The band gaps of 9 crystals that contain nitrogen are given below. These values come from calculations with PBE0 in VASP 6.6.1. Before these calculations, all structures had been relaxed with PBE. Note on the mass column: it comes from the formula alone, not from the calculations.

| crystal | structure | mean atomic mass (u) | band gap (eV) |
|---|---|---|---|
| Si3N4 | P31c | 20 | 6.8 |
| ScGa3N4 | Pm-3m | 39 | 1.8 |
| AlGaBN3 | P3m1 | 25 | 5.3 |
| Ge2SnN4 | P2_1/m | 46 | 3.0 |
| YScInN3 | P3m1 | 48 | 3.0 |
| Sc2InN3 | I4/mmm | 41 | 2.4 |
| Hf2SN2 | P6_3/mmc | 83 | 2.5 |
| CaMgZnN2 | P2/c | 32 | 3.1 |
| Si3Ge3N8 | R-3m | 30 | 3.6 |

The band gap and the mean atomic mass are roughly opposed here. A larger band gap generally comes with a lower mean atomic mass. An exception to the trend: YScInN3 has a larger band gap than ScGa3N4 (3.0 eV against 1.8 eV), but a higher mean atomic mass (48 u against 39 u).